### Crystals of space group Cmcm: minimum direct gap and maximum zone-centre phonon frequency without LO shift

Calculations with PBEsol, run in VASP, supplied the minimum direct gap and maximum zone-centre phonon frequency without LO shift of the 11 crystals of space group Cmcm collected in the table below.

```
crystal  minimum direct gap (eV)  max. phonon at Γ, no LO shift (cm⁻¹)
CsAg2I3                     2.22                                 153.2
K2AuBi                      1.03                                 154.9
CsInCl2                     1.43                                 160.2
RbAuSe                      1.95                                 235.6
LiI                         4.17                                 250.4
CsCuCl2                     2.10                                 268.1
K2CuP                       1.16                                 354.1
CsAuO                       1.61                                 530.2
SrHfO3                      3.99                                 822.1
TaCuO3                      1.23                                 834.2
SrO2                        2.89                                 899.9
```

The largest minimum direct gap in the table belongs to LiI, at 4.17 eV, while K2AuBi sits at the other end with 1.03 eV. Comparing the minimum direct gap with the maximum zone-centre phonon frequency without LO shift reveals no obvious pattern among these crystals.